### Calculated minimum optical phonon frequency, formation energy and elastic constant C12 of crystals that contain nitrogen

The minimum optical phonon frequency, formation energy and elastic constant C12 of 8 crystals that contain nitrogen were calculated with Quantum ESPRESSO 7.5 at the PBE level and are collected in the table. The mean atomic mass column is derived from the formula and is not a result of the runs.

```
crystal          mean atomic mass (u)  min. optical phonon at Γ (cm⁻¹)  formation energy (eV/atom)  C12 (GPa)
TaN (WC type)                      97                           513.30                      -1.155     202.43
GaAl3N4 (P-43m)                    26                           241.90                      -1.136     147.16
NbN (I4_1md)                       53                           215.31                      -1.138     143.10
Ti3CN2 (P-3m1)                     31                           168.15                      -1.491     137.88
MgSiN2 (P3m1)                      20                           209.32                      -0.822     102.43
ScInN2 (R3m)                       47                           108.19                      -0.763      98.70
ScInN2 (P-4m2)                     47                           159.94                      -0.756      65.94
ScGaN2 (P4/mmm)                    36                            72.55                      -0.886      50.07
```

At the top end, TaN reaches an elastic constant C12 of 202.43 GPa, and at the bottom end ScGaN2 has 50.07 GPa. On the whole, the elastic constant C12 is higher where the minimum optical phonon frequency is higher. Compare MgSiN2 and Ti3CN2: 209.32 cm⁻¹ against 168.15 cm⁻¹ for the minimum optical phonon frequency, but 102.43 GPa against 137.88 GPa for the elastic constant C12, so the elastic constant C12 of MgSiN2 is lower despite its higher minimum optical phonon frequency.